# Calculated change in volume per atom, maximum atomic spin moment, distance to the site's neighbours and density of states near the Fermi level for point defects in crystals that contain oxygen

The following values of change in volume per atom, maximum atomic spin moment, distance to the site's neighbours and density of states near the Fermi level were obtained by calculation for 6 point defects in crystals that contain oxygen. All calculations used PBEsol as implemented in VASP.

<table>
<tr><th>crystal</th><th>crystal structure</th><th>defect</th><th>change in volume (%)</th><th>max. spin moment of an atom (μB)</th><th>mean distance to neighbours (Å)</th><th>DOS within 0.4 eV of the Fermi level (states/eV per atom)</th></tr>
<tr><td>HfTiV2O8</td><td>Pm</td><td>12.5% Cl</td><td>4.151</td><td>1.628</td><td>2.347</td><td>0.248</td></tr>
<tr><td>Cr2NiO4</td><td>spinel</td><td>Au-doped, cell of 28 atoms</td><td>3.343</td><td>2.654</td><td>2.136</td><td>0.477</td></tr>
<tr><td>Fe2CuO4</td><td>spinel</td><td>Na-doped, cell of 28 atoms</td><td>2.122</td><td>1.345</td><td>2.080</td><td>0.785</td></tr>
<tr><td>BaFe2PbO6</td><td>P4/mmm</td><td>8.33% F</td><td>1.362</td><td>2.855</td><td>2.173</td><td>0.297</td></tr>
<tr><td>CuBiTeO</td><td>P4/nmm</td><td>Mn-doped, cell of 32 atoms</td><td>1.056</td><td>3.793</td><td>2.762</td><td>0.165</td></tr>
<tr><td>SrFeCO2</td><td>P4/mmm</td><td>16.7% N</td><td>−0.666</td><td>2.050</td><td>1.788</td><td>0.434</td></tr>
</table>

Of all entries, Mn-doped CuBiTeO has the largest distance to the site's neighbours (2.762 Å) and SrFeCO2 with 16.7% N the smallest (1.788 Å). A larger distance to the site's neighbours mostly goes together with a lower density of states near the Fermi level in this table. Against the tendency, Au-doped Cr2NiO4 shows a larger distance to the site's neighbours than SrFeCO2 with 16.7% N (2.136 Å against 1.788 Å) together with a higher density of states near the Fermi level (0.477 states/eV per atom against 0.434 states/eV per atom). The 3 crystals that contain iron have a mean distance to the site's neighbours of 2.014 Å. The others have a mean of 2.415 Å.